The table below gives the maximum atomic spin moment and gap between filled and empty levels of 10 point defects in crystals that contain oxygen, calculated with SCAN in VASP 6.6.1. The crystal structures were relaxed beforehand with PBE, a different method from the one used for the values here.

```
crystal    crystal structure                                               defect  max. spin moment of an atom (μB)  gap between filled and empty levels (eV)
CdAg2O4             I4_1/amd                         Ag vacancy, cell of 27 atoms                             0.585                                     0.000
MnCO3                   R-3c                           Cu-doped, cell of 40 atoms                             4.572                                     0.000
HfTiGe2O8              I-4m2                           Ga-doped, cell of 24 atoms                             0.116                                     0.000
ZnCoO3                   R-3                         Co vacancy, cell of 39 atoms                             0.761                                     0.000
NaCrO2                  C2/m                           Cd-doped, cell of 32 atoms                             2.944                                     0.233
Ba2I2O                  Ibam                                               25% Se                             0.469                                     0.488
SrTiO3                    Cm  16.7% V, +0.75% biaxial strain in the (11-20) plane                             0.911                                     0.723
ZrHfO4                 P-4m2                         Zr vacancy, cell of 23 atoms                             0.665                                     0.860
BPO4                     I-4                     B interstitial, cell of 31 atoms                             0.361                                     1.224
SiGeO4                C222_1                            N-doped, cell of 24 atoms                             0.613                                     1.975
```

No clear relationship between the gap between filled and empty levels and the maximum atomic spin moment emerges from this table.